This table contains calculated values of Fermi velocity, density of states near the Fermi level, band gap and volume per atom for 7 crystals with the zinc-blende structure. All calculations were done in CP2K 2026.2 using PBE+D3(BJ).

| crystal | mean Fermi velocity (×10⁵ m/s) | DOS within 0.2 eV of the Fermi level (states/eV per atom) | band gap (eV) | volume per atom (Å³) |
|---|---|---|---|---|
| AgTe | 5.76 | 0.84 | 0.0 | 30.9 |
| GaS | 3.86 | 0.74 | 0.0 | 24.9 |
| BiSb | 5.81 | 0.51 | 0.0 | 44.4 |
| CaSi | 1.31 | 3.22 | 0.0 | 38.1 |
| AgS | 4.75 | 0.90 | 0.0 | 22.3 |
| NaSb | 3.29 | 1.80 | 0.0 | 40.2 |
| AgSe | 5.02 | 0.90 | 0.0 | 25.6 |

Comparing the Fermi velocity with the volume per atom for these crystals gives no clear relation. Of the crystals in the table, 3 contain silver. Their mean volume per atom is 26.3 Å³, while that of the others is 36.9 Å³. AgTe and BiSb differ little in Fermi velocity (5.76 ×10⁵ m/s against 5.81 ×10⁵ m/s) but clearly in volume per atom (30.9 Å³ against 44.4 Å³).